**Crystals with the fcc structure: volume per atom and density**

For 12 crystals with the fcc structure the calculated volume per atom and density are given below. The calculations used revPBE and were run in VASP.

| crystal | volume per atom (Å³) | density (g/cm³) |
|---|---|---|
| Al | 16.74 | 2.68 |
| Au | 18.27 | 17.90 |
| P | 14.63 | 3.52 |
| As | 19.63 | 6.34 |
| In | 28.39 | 6.72 |
| Cd | 24.09 | 7.75 |
| Lu | 30.29 | 9.59 |
| Cs | 128.49 | 1.72 |
| Sb | 27.79 | 7.28 |
| Nb | 18.99 | 8.12 |
| Se | 20.83 | 6.29 |
| Ni | 11.08 | 8.80 |

Sorting by density does not bring the volumes per atom into any recognisable order. Mean atomic mass in u divided by volume per atom in Å³, times 1.6605, gives the density in g/cm³. Of all entries, Cs shows the largest volume per atom (128.49 Å³) and Ni the smallest (11.08 Å³).